Each row gives one of 10 sheets that contain selenium, with the interlayer binding energy and minimum direct gap calculated with PBE+D3(BJ) in GPAW.

| crystal | form | binding energy of the two layers (J/m²) | minimum direct gap (eV) |
|---|---|---|---|
| WSeS | parallel, S over W | 0.5528 | 1.26 |
| Y2Te2Se | turned 180°, Te over Y | 0.3649 | 1.32 |
| Sc2CdSe4 | parallel, Se over Sc | 0.3181 | 1.42 |
| In2TeSe | parallel, Se over a hollow | 0.3023 | 0.91 |
| SnSe2 | parallel, Se over Sn | 0.3004 | 0.80 |
| Ga2SeS | parallel, Se over Ga | 0.2841 | 1.72 |
| BiAsTeSe2 | parallel, Te over Se | 0.2559 | 0.73 |
| Sb2Se3 | turned 180°, Se over Se | 0.2251 | 0.54 |
| In2SeS | parallel, Se over S | 0.1844 | 1.38 |
| Al2TeSe | parallel, Se over Te | 0.1842 | 1.75 |

At 1.75 eV, the minimum direct gap of Al2TeSe is the largest in the table. That of Sb2Se3, at 0.54 eV, is the smallest. The minimum direct gap does not follow the interlayer binding energy in any clear way here. For the 3 crystals that contain sulfur, the mean minimum direct gap comes to 1.45 eV. For the others it comes to 1.07 eV.